We compute the effective electron mass and minimum direct gap of 11 crystals of space group P3m1 with mBJ, using VASP 6.6.1, and collect the results in the table below. A preceding relaxation with r2SCAN provides the crystal structures used here. The mean atomic mass column reflects the composition only and is not a result of the calculations.

<table>
<tr><th>crystal</th><th>mean atomic mass (u)</th><th>electron mass (mₑ)</th><th>minimum direct gap (eV)</th></tr>
<tr><td>Zn4SiGeO8</td><td>35.0</td><td>0.405</td><td>4.24</td></tr>
<tr><td>YScGaN3</td><td>40.9</td><td>0.462</td><td>2.63</td></tr>
<tr><td>AlGa4InN6</td><td>42.1</td><td>0.282</td><td>1.88</td></tr>
<tr><td>LaYIn2O6</td><td>55.3</td><td>0.478</td><td>3.07</td></tr>
<tr><td>AlGaInAs3</td><td>72.7</td><td>0.097</td><td>1.03</td></tr>
<tr><td>Zn4Te2SeS</td><td>78.5</td><td>0.230</td><td>1.77</td></tr>
<tr><td>ZnPbS2</td><td>84.2</td><td>0.601</td><td>2.29</td></tr>
<tr><td>CdPbS2</td><td>95.9</td><td>0.548</td><td>2.75</td></tr>
<tr><td>MgCdTe2</td><td>98.0</td><td>0.188</td><td>2.25</td></tr>
<tr><td>ZnCdTe2</td><td>108.2</td><td>0.160</td><td>1.87</td></tr>
<tr><td>HgPbS2</td><td>118.0</td><td>0.298</td><td>1.67</td></tr>
</table>

The table spans effective electron mass values between 0.097 mₑ, for AlGaInAs3, and 0.601 mₑ, for ZnPbS2. A larger minimum direct gap mostly goes with a larger effective electron mass in this set. The trend does not hold for Zn4SiGeO8 and ZnPbS2. Although the minimum direct gap of Zn4SiGeO8 is larger (4.24 eV against 2.29 eV), its effective electron mass is smaller (0.405 mₑ against 0.601 mₑ). Another exception involves HgPbS2 and MgCdTe2. Here MgCdTe2 shows the larger minimum direct gap, 2.25 eV against 1.67 eV, and nevertheless a smaller effective electron mass, 0.188 mₑ against 0.298 mₑ for HgPbS2. ZnPbS2 and MgCdTe2 have nearly the same minimum direct gap (2.29 eV and 2.25 eV) but clearly different effective electron mass (0.601 mₑ and 0.188 mₑ). In the series ZnPbS2 0.601 mₑ, CdPbS2 0.548 mₑ, HgPbS2 0.298 mₑ, one element moves down its group of the periodic table, and the effective electron mass decreases with every step. We split the table into the 3 crystals that contain tellurium and the others. Their mean effective electron mass is 0.193 mₑ and 0.396 mₑ, respectively.